The table below gives the band gaps of 7 crystals that contain tellurium, as calculated with HSE12s in VASP. Structural relaxation preceded these calculations and was carried out with HSE06. It should be understood that the mean atomic mass follows from the formula and is not a calculated result.

| crystal | band gap (eV) | mean atomic mass (u) |
|---|---|---|
| Ag2HgSiTeSe3 (Cm) | 0.9 | 101.12 |
| ZnTe (wurtzite) | 2.3 | 96.49 |
| AlCuTe2 (I-42d) | 2.4 | 86.43 |
| MgTe (NiAs type) | 1.4 | 75.95 |
| SrGeTeO6 (P312) | 5.6 | 42.65 |
| Zn2BeTeSe2 (P3m1) | 2.5 | 70.89 |
| Zn2Cd3Te3S2 (R3m) | 0.9 | 91.49 |

The mean atomic mass generally decreases as the band gap increases. Where the band gap is larger, the mean atomic mass is for the most part lower. An exception is found in ZnTe and MgTe. The band gap of ZnTe is larger (2.3 eV against 1.4 eV), but its mean atomic mass, at 96.49 u, is higher than that of MgTe, at 75.95 u.